# Calculation of outward shift of the neighbours and defect formation energy for arsenic vacancies in crystals that contain arsenic

Listed below are the outward shift of the neighbours and defect formation energy of 9 arsenic vacancies in crystals that contain arsenic. All values were calculated at the PET-OMAD-S level, with UPET used throughout.

```
crystal     crystal structure                                                defect  mean outward shift of neighbours (Å)  defect formation energy (eV)
TaAs                  WC type                          As vacancy, cell of 35 atoms                                  -0.1                          3.96
AlGa4As5                  I-4           As vacancy (next to 4 Ga), cell of 29 atoms                                  -0.3                          3.02
Ga5SbAs4                   Cm            As vacancy (site 4 of 4), cell of 29 atoms                                  -0.2                          2.80
NbSiAs                 P4/nmm                          As vacancy, cell of 23 atoms                                   0.0                          2.30
Ga3InAs4                 Amm2  As vacancy (next to 3 Ga and 1 In), cell of 31 atoms                                  -0.2                          2.28
BaSrPd4As4               C2/m            As vacancy (site 1 of 2), cell of 29 atoms                                   0.4                          1.72
Sn4As3                   R-3m            As vacancy (site 1 of 2), cell of 27 atoms                                  -0.2                          0.85
Ga2AsN                    R3m                          As vacancy, cell of 27 atoms                                  -0.2                         -0.19
ZrAs2                    Pnma            As vacancy (8-fold site), cell of 23 atoms                                  -0.1                         -0.21
```

The defect formation energy ranges from -0.21 eV for the As vacancy in ZrAs2 to 3.96 eV for the As vacancy in TaAs. No clear relation between the defect formation energy and the outward shift of the neighbours is apparent in this table.

Neutral defects are considered, with energies referred to exchange of atoms with the pure elements.